Crystals of two elements, calculated effective electron mass and effective hole mass

For 12 crystals of two elements we have calculated the effective electron mass and effective hole mass with r2SCAN, and the runs were done in GPAW 26.7.0. The results are tabulated below. The mean atomic mass is not a calculated result. It follows directly from the formula.

```
crystal     structure  mean atomic mass (u)  electron mass (mₑ)  hole mass (mₑ)
HfO2             Pbca                    70               0.935            1.71
NaS          P6_3/mmc                    28               0.518            1.04
Y2O3            P-3m1                    45               0.788            0.94
BiCl3          P6_3/m                    79               0.780            1.90
OsAs2            Pnnm                   113               0.880            0.99
SrO         rock salt                    52               0.524            0.91
BiO2             C2/c                    80               0.707            2.07
CdP2           I4_122                    58               0.314            0.54
Mg2Ge    antifluorite                    40               0.242            0.20
GaSb         wurtzite                    96               0.049            0.08
GaN          wurtzite                    42               0.176            0.42
NaBr             Cmcm                    51               0.353            1.36
```

By and large, the effective hole mass rises with the effective electron mass. Crystals whose effective electron mass is larger tend to have an effective hole mass that is larger. Compare Y2O3 and NaBr. Although Y2O3 has the larger effective electron mass (0.788 mₑ, with 0.353 mₑ for NaBr), its effective hole mass is smaller, at 0.94 mₑ against 1.36 mₑ. Nearly matching effective electron mass values, 0.788 mₑ for Y2O3 and 0.780 mₑ for BiCl3, sit alongside a clear difference in effective hole mass, 0.94 mₑ against 1.90 mₑ. The effective electron mass is largest for HfO2 (0.935 mₑ) and smallest for GaSb (0.049 mₑ).